# Computed volume per atom and density of crystals that contain cerium

Calculations with PET-OMat-S, performed in UPET, yield the volume per atom and density of the 6 crystals that contain cerium listed below. Mean atomic masses are included for reference. They are fixed by the formula and are not calculated quantities.

```
crystal	structure	mean atomic mass (u)	volume per atom (Å³)	density (g/cm³)
CeNiSn	Pnma	105.84	21.38	8.2
CeGa2Ni2	I4/mmm	79.39	17.03	7.7
CeCo2Ge2	I4/mmm	80.65	16.46	8.1
CeB3C3	R3m	29.80	9.74	5.1
CePt	Cmcm	167.60	23.60	11.8
CeNi2Si2	I4/mmm	62.74	15.47	6.7
```

Sorting the table by density or by mean atomic mass yields the same sequence of crystals. Of all crystals listed, CePt has the highest density (11.8 g/cm³) and CeB3C3 the lowest (5.1 g/cm³).